Crystals of space group I-4: effective hole mass, band gap and effective electron mass

This section collects effective hole mass, band gap and effective electron mass for 12 crystals of space group I-4. The values are results of PBE calculations carried out with GPAW 26.7.0. Before these calculations, all structures were relaxed with PBEsol.

| crystal | hole mass (mₑ) | band gap (eV) | electron mass (mₑ) |
|---|---|---|---|
| ZrHf2TiO8 | 1.62 | 3.48 | 2.974 |
| ZrHfSi2O8 | 1.48 | 4.39 | 8.049 |
| ZrSi4C5 | 1.32 | 1.83 | 0.860 |
| HfSi4C5 | 1.27 | 1.80 | 1.420 |
| SiGeS4 | 1.14 | 2.33 | 0.809 |
| SiSnS4 | 0.80 | 2.20 | 0.439 |
| SiPbS4 | 0.65 | 0.86 | 0.602 |
| BaLiAgGeSe4 | 0.57 | 0.64 | 0.412 |
| Si4PbC5 | 0.49 | 1.93 | 0.349 |
| BPSe4 | 0.39 | 0.97 | 0.850 |
| LiIn2AuSe4 | 0.18 | 0.39 | 0.064 |
| Ga4InAsP4 | 0.18 | 1.37 | 0.088 |

The effective hole mass and the effective electron mass tend to rise together: a larger effective hole mass usually comes with a larger effective electron mass. Not every pair follows the rule. For SiSnS4 the effective hole mass is 0.80 mₑ and for BPSe4 it is 0.39 mₑ, yet the effective electron mass of SiSnS4 (0.439 mₑ) is smaller than that of BPSe4 (0.850 mₑ). Crystals that contain hafnium, of which there are 3, show a mean effective electron mass of 4.148 mₑ, while the other crystals average 0.497 mₑ. For SiGeS4 0.809 mₑ, SiSnS4 0.439 mₑ, SiPbS4 0.602 mₑ, where a single element is exchanged for heavier members of its group, the effective electron mass shows no steady trend. The largest effective electron mass in the table belongs to ZrHfSi2O8, at 8.049 mₑ, and the smallest to LiIn2AuSe4, at 0.064 mₑ.

The band gaps from PBE are generally somewhat smaller than measured band gaps.